Here we look at 10 point defects in crystals that contain scandium. For each one, the table gives the distance to the site's neighbours and substitution energy, calculated with PET-MAD-S 1.6 using UPET 0.3.1.

```
crystal     crystal structure                                                             defect  mean distance to neighbours (Å)  substitution energy (eV)
Sc                        fcc                                         Hf-doped, cell of 27 atoms                             3.25                      0.23
ScHf5                   P-62m                                         Nb-doped, cell of 36 atoms                             3.14                      0.55
ScBi2SbTe6                  –                                  Ga-doped, sheet, cell of 20 atoms                             3.11                      0.23
ScGaInSb3                I4mm                                         Zr-doped, cell of 30 atoms                             2.96                     -0.68
ScHf3Al12                P4mm                                         Si-doped, cell of 32 atoms                             2.90                      0.17
Sc5Si3               P6_3/mcm                                         Ti-doped, cell of 48 atoms                             2.78                      0.32
ScS                      R-3m  Se-doped, +3% biaxial strain in the (111) plane, cell of 32 atoms                             2.73                      0.63
ScInSe2                   R3m                                          P-doped, cell of 28 atoms                             2.67                      1.35
Sc2InN3                 P-3m1                                         Cd-doped, cell of 48 atoms                             2.37                      1.26
ScAlGaN3                 I4mm                                         Zn-doped, cell of 30 atoms                             2.20                      1.20
```

The crystal with the highest substitution energy is P-doped ScInSe2 (1.35 eV), and the one with the lowest substitution energy is Zr-doped ScGaInSb3 (-0.68 eV). In this table, a larger distance to the site's neighbours mostly comes with a lower substitution energy. We should read this as a tendency, since not every pair of crystals follows it. One exception is given by Nb-doped ScHf5 and Si-doped ScHf3Al12, with values of distance to the site's neighbours of 3.14 Å and 2.90 Å and values of substitution energy of 0.55 eV and 0.17 eV. Here the crystal with the larger distance to the site's neighbours, Nb-doped ScHf5, has the higher substitution energy. For these defects, which are all neutral, the energies are based on exchanging atoms with the pure elements.